Calculations with PBEsol+D3(BJ) in GPAW 26.7.0 were carried out for 18 crystals that contain aluminium. The table lists the resulting effective hole mass and band gap. The crystal structures had been relaxed with PBE beforehand. The mean atomic mass column was taken from the formula, not from the calculations. Measured band gaps were usually larger than those obtained with PBEsol+D3(BJ). No conclusion was drawn on whether all listed crystals could be made, since calculations of this kind did not address that, and some were hypothetical.

```
crystal         structure  hole mass (mₑ)  band gap (eV)  mean atomic mass (u)
Na2AlGaSi4O12          C2            5.21          4.549                    22
AlGa2InSe6             Cm            0.79          0.404                    76
AlGa5N6                Cm            0.44          2.090                    38
Al4GaP5               I-4            0.31          1.504                    33
Al2AsP                 Cm            0.28          1.343                    40
AlInP2              P-4m2            0.23          1.508                    51
Al5GaAs4P2             Cm            0.23          1.313                    47
GaAl3As4               Pm            0.21          1.001                    56
AlGa2AsP2            P3m1            0.20          1.195                    51
Al3SbAs2               Cm            0.20          0.584                    59
Al2SbAs               R3m            0.17          0.324                    63
Al2Ga3As4P             Cm            0.15          0.977                    59
Al2Ga2InAs4P           Cm            0.13          0.651                    64
Al2Ga2SbAs3          Fmm2            0.11          0.531                    67
Al2GaIn2As4P           Cm            0.10          0.467                    68
AlGaSbAs       I2_12_12_1            0.10          0.540                    73
Al2In2SbAs2P           C2            0.10          0.481                    73
AlIn2As2P              Cm            0.08          0.399                    73
```

The effective hole mass was largest for Na2AlGaSi4O12 (5.21 mₑ) and smallest for AlIn2As2P (0.08 mₑ). In most cases, the crystals with the higher mean atomic mass showed the smaller effective hole mass. Against the tendency, AlGa2InSe6 shows a higher mean atomic mass than Al2Ga3As4P (76 u vs. 59 u), while its effective hole mass is larger (0.79 mₑ vs. 0.15 mₑ).